The table below lists the minimum direct gap and surface energy of 6 films that contain fluorine, as calculated with AM05 in SIESTA.

| crystal | crystal structure | film | minimum direct gap (eV) | surface energy (J/m²) |
|---|---|---|---|---|
| MgF2(110) | rutile | 9.8 Å | 5.7 | 0.69 |
| ZrNF(110) | half-Heusler | 7.3 Å | 3.3 | 0.77 |
| BaIF(100) | P4/nmm | 11.5 Å | 4.2 | 0.34 |
| PbF2(001) | Pnma | 11.7 Å | 4.6 | 0.24 |
| Li2ClF(110) | P4/mmm | 16.5 Å | 6.4 | -0.20 |
| SrZnNF(100) | P4/nmm | 3.7 Å | 1.2 | 0.85 |

A higher surface energy tends to go with a smaller minimum direct gap in this table. MgF2(110) and BaIF(100) run against this tendency. Although MgF2(110) has the higher surface energy (0.69 J/m², compared with 0.34 J/m² for BaIF(100)), its minimum direct gap of 5.7 eV is larger than the 4.2 eV of BaIF(100).